## Computed net spin moment per atom and density of states near the Fermi level for films with (110) faces that contain cobalt

The table lists the net spin moment per atom and density of states near the Fermi level of 18 films with (110) faces that contain cobalt, calculated with r2SCAN in the unnamed code.

```
crystal             crystal structure                     film  net moment per atom (μB)  DOS within 0.2 eV of the Fermi level (states/eV per atom)
Ta5CoMo4(110)                  P4/mmm                    6.8 Å                      0.15                                                      0.896
AlCoNiIr(110)                       –   8 Å, Ni at the surface                      0.63                                                      0.719
Al5CoRu4(110)                  P4/mmm                    4.2 Å                      0.41                                                      0.704
Mn5Zn2Al3Co10(110)                  –  10 Å, Zn at the surface                      1.36                                                      0.687
Fe3Co5Pd2(110)                      –  10 Å, Pd at the surface                      1.85                                                      0.651
Fe3Co5Mo2(110)                      –  10 Å, Mo at the surface                      1.81                                                      0.618
TaAlCo2(110)                  Heusler                    6.2 Å                      0.29                                                      0.584
Fe3Co5Pt2(110)                      –  10 Å, Pt at the surface                      1.90                                                      0.579
Fe3Co5Ag2(110)                      –  10 Å, Ag at the surface                      1.78                                                      0.544
MnAlCo2(110)                  Heusler                    6.0 Å                      1.46                                                      0.536
Mn5Al3Co10Sn2(110)                  –  10 Å, Sn at the surface                      1.23                                                      0.519
AlCoAgIr(110)                       –   8 Å, Ag at the surface                      0.44                                                      0.450
FeCo(110)                   CsCl type                   10.0 Å                      2.37                                                      0.415
Al5Co4Pt(110)                  P4/mmm                    7.9 Å                      0.31                                                      0.401
Mn5Al3Co10Si2(110)                  –  10 Å, Si at the surface                      1.30                                                      0.376
Al2CoAg(110)                   P4/mmm                    8.1 Å                      0.20                                                      0.371
Al2CoCu(110)                   P4/mmm                   10.1 Å                      0.20                                                      0.333
Al2Fe3Co5(110)                      –  10 Å, Al at the surface                      1.62                                                      0.251
```

Comparing density of states near the Fermi level with net spin moment per atom across the table reveals no clear trend. In terms of density of states near the Fermi level, Ta5CoMo4(110) (0.896 states/eV per atom) and Al2Fe3Co5(110) (0.251 states/eV per atom) mark the two ends of the range.